The table below lists the change in volume per atom, density of states near the Fermi level and distance to the site's neighbours of 6 hafnium-doped crystals, all of which were calculated with HSE12s in the unnamed code.

| crystal | crystal structure | defect | change in volume (%) | DOS within 0.4 eV of the Fermi level (states/eV per atom) | mean distance to neighbours (Å) |
|---|---|---|---|---|---|
| YC2 | I4/mmm | Hf-doped, cell of 24 atoms | -3.1 | 0.22 | 2.51 |
| Zr2PtIr3Si4 | P-4m2 | Hf-doped, cell of 30 atoms | -0.1 | 0.27 | 3.09 |
| TiAlCu2 | Heusler | Hf-doped, cell of 32 atoms | 1.3 | 0.33 | 2.68 |
| TiAg | P4/nmm | Hf-doped, cell of 32 atoms | 1.1 | 0.34 | 2.92 |
| TiIr3 | Cu3Au type | Hf-doped, cell of 32 atoms | 1.0 | 0.52 | 2.75 |
| Ti2Pd | I4/mmm | Hf-doped, cell of 27 atoms | 1.4 | 0.55 | 2.98 |

As the density of states near the Fermi level becomes higher, the change in volume per atom generally becomes larger as well, though a few crystals may depart from this pattern. This tendency does not hold everywhere. Hf-doped TiIr3 has a higher density of states near the Fermi level than Hf-doped TiAlCu2 (0.52 states/eV per atom against 0.33 states/eV per atom), yet its change in volume per atom of 1.0 % is smaller than the 1.3 % of Hf-doped TiAlCu2. Among these crystals, Hf-doped Ti2Pd has the largest change in volume per atom, at 1.4 %, while Hf-doped YC2 has the smallest, at -3.1 %.